Point defects in crystals that contain palladium: change in volume per atom, maximum atomic spin moment, density of states near the Fermi level and distance to the site's neighbours

This table gives change in volume per atom, maximum atomic spin moment, density of states near the Fermi level and distance to the site's neighbours for 11 point defects in crystals that contain palladium. Calculations done in VASP 6.6.1 at the PBEsol level.

| crystal | crystal structure | defect | change in volume (%) | max. spin moment of an atom (μB) | DOS within 0.4 eV of the Fermi level (states/eV per atom) | mean distance to neighbours (Å) |
|---|---|---|---|---|---|---|
| MnNi6Pd | P4/mmm | 16.7% Zn | 2.600 | 3.109 | 1.28 | 2.5131 |
| FeNiPdPt | Pmmm | 12.5% Co | -1.156 | 3.102 | 0.92 | 2.5821 |
| AlFeCu3Pd3 | P-4m2 | 16.7% Ga | 1.621 | 3.060 | 0.63 | 2.6303 |
| Fe3Co2Pd | P4/mmm | 8.33% Pt | 1.421 | 2.845 | 0.87 | 2.6831 |
| Co9Pd5 | P3m1 | 11.1% Fe | 0.548 | 2.598 | 1.07 | 2.5745 |
| Fe3PdN | Pm-3m | 25% O | 0.764 | 2.584 | 0.91 | 1.9401 |
| CoNiPd | P-3m1 | 12.5% Zn | 0.789 | 1.799 | 1.28 | 2.5776 |
| Co2Pd | I4/mmm | 11.1% Cu | -1.047 | 1.719 | 1.01 | 2.5983 |
| Co4PdPt3 | Pmmm | 16.7% Al | -1.047 | 1.688 | 1.21 | 2.6147 |
| NiPd | R-3m | Zn-doped, cell of 32 atoms | 0.553 | 0.797 | 1.40 | 2.6547 |
| Ni2Pd | Immm | 5.56% Pt | 1.687 | 0.772 | 1.47 | 2.6042 |

- The change in volume per atom of MnNi6Pd with 16.7% Zn is the largest here, 2.600 %. That of FeNiPdPt with 12.5% Co is the smallest, -1.156 %.
- Checked density of states near the Fermi level against change in volume per atom. No clear relation in this set.
- Density of states near the Fermi level is almost equal for FeNiPdPt with 12.5% Co and Fe3PdN with 25% O, at 0.92 states/eV per atom and 0.91 states/eV per atom. But change in volume per atom is -1.156 % for FeNiPdPt with 12.5% Co and 0.764 % for Fe3PdN with 25% O.